Crystals that contain sodium: calculated elastic constant C44, band gap and bulk modulus

The table lists the elastic constant C44, band gap and bulk modulus of 14 crystals that contain sodium. All values were calculated with PBEsol in SIESTA 5.4.2.

```
crystal              C44 (GPa)  band gap (eV)  bulk modulus (GPa)
NaTaO2 (P6_3/mmc)        80.66            1.4               164.9
NaAlO2 (R-3m)            72.23            4.9               135.2
Na3PSe4 (I-43m)          10.63            1.0                24.7
Cs2NaYCl6 (Fm-3m)         9.44            5.0                23.1
NaMg2AlSe4 (I-42m)       20.60            2.4                35.9
Na3BiSe4 (I-43m)          9.35            0.0                22.7
NaAg3I4 (P-43m)           2.98            1.9                25.4
Rb2NaYCl6 (Fm-3m)         6.98            5.0                22.3
NaGaSe2 (I4/mcm)         15.78            1.5                34.1
Na6Se2ClO8F (Fm-3m)      25.69            3.3                39.9
Na3As (P6_3/mmc)         10.83            0.2                23.9
NaNbSe2 (P6_3/mmc)       36.69            0.5                67.2
NaSn3 (Cu3Au type)       14.32            0.0                41.5
NaCl (rock salt)         11.42            5.1                26.1
```

Where the bulk modulus is higher, the elastic constant C44 is usually higher as well. A counterexample is found in NaAg3I4 and Cs2NaYCl6. With 25.4 GPa against 23.1 GPa, NaAg3I4 has the higher bulk modulus. With 2.98 GPa against 9.44 GPa, its elastic constant C44 is still lower than that of Cs2NaYCl6. Of the crystals listed, NaTaO2 has the highest elastic constant C44, at 80.66 GPa. The lowest elastic constant C44 belongs to NaAg3I4, at 2.98 GPa. Not every crystal considered here is known to be producible. Calculations of this type cannot decide that question, and some of the crystals exist only in theory.